The table lists distance to the site's neighbours, gap between filled and empty levels and substitution energy for 13 point defects in crystals that contain titanium. All values were calculated with r2SCAN in the unnamed plane-wave code.

```
crystal    crystal structure                             defect  mean distance to neighbours (Å)  gap between filled and empty levels (eV)  substitution energy (eV)
Ti3O                   P-31c          N-doped, cell of 48 atoms                           2.0824                                     0.000                       1.8
HfTiSe4                   Pc         Sb-doped, cell of 24 atoms                           2.7874                                     0.000                       2.0
Ti3Ga               P6_3/mmc          W-doped, cell of 24 atoms                           2.8261                                     0.000                       0.5
BaTiO3                   R3m         Rb-doped, cell of 45 atoms                           2.8856                                     0.000                       5.2
Hf3TiTe8                   –  Se-doped, sheet, cell of 36 atoms                           2.6622                                     0.000                      -0.8
Ti2FeCuO6                 R3         Ta-doped, cell of 40 atoms                           1.9928                                     0.000                       0.5
PbTiO3                  P4mm         Hf-doped, cell of 40 atoms                           2.2511                                     0.000                      -2.6
ZrTiO4                  C2/m         Nb-doped, cell of 36 atoms                           1.9659                                     0.032                       2.0
TiO2                I4_1/amd         Bi-doped, cell of 30 atoms                           2.1546                                     0.275                       8.3
TiAl2O5                 Cmcm         Cd-doped, cell of 48 atoms                           2.1767                                     0.411                       7.9
TiNiO3                   R-3          N-doped, cell of 40 atoms                           1.9750                                     0.438                       4.5
SrTiO3                I4/mcm         Si-doped, cell of 40 atoms                           2.3471                                     0.714                      10.9
MgTi2O5                 Cmcm         Cu-doped, cell of 48 atoms                           2.1097                                     1.260                       5.2
```

Of all entries, Si-doped SrTiO3 has the highest substitution energy (10.9 eV) and Hf-doped PbTiO3 the lowest (-2.6 eV). Where the gap between filled and empty levels is larger, the substitution energy is usually higher as well. The trend is not followed by Nb-doped ZrTiO4 and Rb-doped BaTiO3. The gap between filled and empty levels of Nb-doped ZrTiO4 is larger (0.032 eV, against 0.000 eV for Rb-doped BaTiO3), while the substitution energy of Nb-doped ZrTiO4, at 2.0 eV, is lower than the 5.2 eV of Rb-doped BaTiO3. The mean substitution energy is 4.4 eV for the 10 crystals that contain oxygen and 0.6 eV for all others.